Computed values: densities of states near the Fermi level of crystals of space group P3m1

Below you will find 7 crystals of space group P3m1. Their densities of states near the Fermi level were calculated with PBEsol, and ABINIT was the program used. Keep in mind that the mean atomic mass needs no calculation of this kind, since the formula already fixes it.

| crystal | mean atomic mass (u) | DOS within 0.2 eV of the Fermi level (states/eV per atom) |
|---|---|---|
| ZrTaWC3 | 82 | 0.3 |
| TiTaWC3 | 75 | 0.4 |
| MoSi4C5 | 27 | 0.2 |
| GaInAsN | 68 | 0.1 |
| HfTaWC3 | 97 | 0.3 |
| GaSb2AsP2 | 75 | 0.2 |
| TaWSi | 131 | 0.6 |

One trend stands out: when the density of states near the Fermi level is higher, the mean atomic mass is in most cases higher too. Looking closely, TiTaWC3 and ZrTaWC3 do not fit the pattern. The density of states near the Fermi level is 0.4 states/eV per atom for TiTaWC3 and 0.3 states/eV per atom for ZrTaWC3, while the mean atomic mass is 75 u for TiTaWC3 and 82 u for ZrTaWC3, so the mean atomic mass of TiTaWC3 is lower. The highest density of states near the Fermi level belongs to TaWSi, at 0.6 states/eV per atom. At the other end sits GaInAsN, whose density of states near the Fermi level of 0.1 states/eV per atom is the lowest in the table. The 4 crystals that contain tantalum have a mean density of states near the Fermi level of 0.4 states/eV per atom. For the others, the mean is 0.2 states/eV per atom.